**Crystals that contain platinum: computed net spin moment per atom and degree of spin polarisation near the Fermi level**

The table lists net spin moment per atom and degree of spin polarisation near the Fermi level for 20 crystals that contain platinum, calculated at the LDA level with Quantum ESPRESSO. Before these calculations, all structures had been relaxed with PBE. Values of mean atomic mass come from the chemical formula rather than from the calculations. These results do not tell whether each crystal can be prepared, and some of the structures exist only on paper.

```
crystal,net moment per atom (μB),mean atomic mass (u),degree of spin polarisation (%)
CoPt (P4/mmm),1.1,127,65
CoPdPt (P3m1),0.9,120,65
Co2PtRh (R-3m),1.2,104,50
MnFePt6 (P4/mmm),1.1,160,2
Fe3Pt2 (P4/mmm),1.5,112,20
MnCoPtRu (P4mm),1.1,103,9
CoPdPt (I4mm),0.9,120,62
NiCuPt2 (P-6m2),0.3,128,66
Al2Co2Pt (I4/mmm),0.5,73,65
FePt (R-3m),1.6,125,54
MnFePdPt (P4mm),1.9,103,74
Sr2FePtO6 (P4/mmm),0.4,52,16
MnPt4 (I4/mmm),0.7,167,26
NiPt (P4/mmm),0.5,127,52
Ni2CuPt (P-6m2),0.3,94,69
MnFeNiPt (P4mm),1.0,91,3
NiPt (P2),0.5,127,56
Co2NiPt (Pmmm),1.2,93,72
Ni3Pt (Pmmm),0.6,93,72
FeNiPt2 (P4/mmm),1.2,126,54
```

Similar degrees of spin polarisation near the Fermi level (65 % for CoPt, 66 % for NiCuPt2) come here with clearly different net spin moments per atom, 1.1 μB and 0.3 μB. The table gives no sign of a systematic relation between degree of spin polarisation near the Fermi level and net spin moment per atom. Averaged over the 7 crystals that contain iron, the net spin moment per atom is 1.2 μB, compared with 0.8 μB for the rest.